Calculated volume per atom and density for crystals of space group F-43m

For 16 crystals of space group F-43m, the table gives the volume per atom and density as calculated in the unnamed plane-wave code at the PBEsol level. The column for mean atomic mass comes from the formula, not from the calculations.

<table>
<tr><th>crystal</th><th>mean atomic mass (u)</th><th>volume per atom (Å³)</th><th>density (g/cm³)</th></tr>
<tr><td>Be5Pt</td><td>40.02</td><td>8.7</td><td>7.6</td></tr>
<tr><td>SrEuMgWO6</td><td>54.37</td><td>12.3</td><td>7.4</td></tr>
<tr><td>KCaHfSbO6</td><td>47.54</td><td>13.0</td><td>6.1</td></tr>
<tr><td>KCaInWO6</td><td>47.38</td><td>13.0</td><td>6.0</td></tr>
<tr><td>BaZrNbInO6</td><td>53.23</td><td>13.8</td><td>6.4</td></tr>
<tr><td>KCaHfBiO6</td><td>56.26</td><td>13.9</td><td>6.7</td></tr>
<tr><td>V4GaS8</td><td>40.77</td><td>16.5</td><td>4.1</td></tr>
<tr><td>GaMo4S8</td><td>54.62</td><td>17.4</td><td>5.2</td></tr>
<tr><td>Si15Ge</td><td>30.87</td><td>20.2</td><td>2.5</td></tr>
<tr><td>Ta4GaSe8</td><td>109.64</td><td>21.2</td><td>8.6</td></tr>
<tr><td>Nb4GaSe8</td><td>82.55</td><td>21.4</td><td>6.4</td></tr>
<tr><td>AlGa7As8</td><td>69.65</td><td>22.7</td><td>5.1</td></tr>
<tr><td>Zn7CdSe8</td><td>75.11</td><td>23.0</td><td>5.4</td></tr>
<tr><td>Ge15Sn</td><td>75.51</td><td>23.6</td><td>5.3</td></tr>
<tr><td>GaIn7As8</td><td>92.05</td><td>27.5</td><td>5.6</td></tr>
<tr><td>Zn7CdTe8</td><td>99.43</td><td>28.7</td><td>5.8</td></tr>
</table>

The volume per atom ranges from 8.7 Å³ for Be5Pt to 28.7 Å³ for Zn7CdTe8. Compared pair by pair, the crystal whose volume per atom is larger usually has the higher mean atomic mass too.

Si15Ge and SrEuMgWO6 go against this tendency. Si15Ge has the larger volume per atom (20.2 Å³ against 12.3 Å³), yet its mean atomic mass is lower: 30.87 u against 54.37 u. For the 5 entries that contain oxygen, the mean volume per atom comes to 13.2 Å³. The other entries average 21.0 Å³.